The table below lists the maximum gap near the Fermi level and defect formation energy of 6 point defects in crystals that contain gallium, all calculated with PBEsol in VASP 6.6.1.

```json
[
  {"crystal": "Al2GaInSb4", "crystal structure": "I-42m", "defect": "Ga-on-Al antisite, cell of 32 atoms", "max. gap near the Fermi level (eV)": 0.48, "defect formation energy (eV)": 0.02},
  {"crystal": "GaCuO2", "crystal structure": "P6_3/mmc", "defect": "O vacancy, cell of 31 atoms", "max. gap near the Fermi level (eV)": 1.28, "defect formation energy (eV)": 4.67},
  {"crystal": "GaN", "crystal structure": "wurtzite", "defect": "N vacancy, +2% biaxial strain in the (0001) plane, cell of 35 atoms", "max. gap near the Fermi level (eV)": 2.01, "defect formation energy (eV)": 2.71},
  {"crystal": "Zn2Al3GaO8", "crystal structure": "Cm", "defect": "Ga-on-Al antisite (site 1 of 3), cell of 28 atoms", "max. gap near the Fermi level (eV)": 2.14, "defect formation energy (eV)": 2.58},
  {"crystal": "MgScGaO4", "crystal structure": "Imma", "defect": "Mg vacancy, cell of 27 atoms", "max. gap near the Fermi level (eV)": 2.80, "defect formation energy (eV)": 9.00},
  {"crystal": "YGaO3", "crystal structure": "R32", "defect": "Ga vacancy, cell of 39 atoms", "max. gap near the Fermi level (eV)": 3.28, "defect formation energy (eV)": 7.97}
]
```

Sorting the table by defect formation energy shows the maximum gap near the Fermi level mostly rising with it, so crystals with a higher defect formation energy usually have a larger maximum gap near the Fermi level. The tendency does not hold for the O vacancy in GaCuO2 and the Ga-on-Al antisite in Zn2Al3GaO8. Although the defect formation energy of the O vacancy in GaCuO2 is higher (4.67 eV against 2.58 eV), its maximum gap near the Fermi level is smaller than that of the Ga-on-Al antisite in Zn2Al3GaO8 (1.28 eV against 2.14 eV). The defect formation energy ranges from 0.02 eV for the Ga-on-Al antisite in Al2GaInSb4 up to 9.00 eV for the Mg vacancy in MgScGaO4.

The defects are neutral, and their energies refer to atoms exchanged with the pure elements.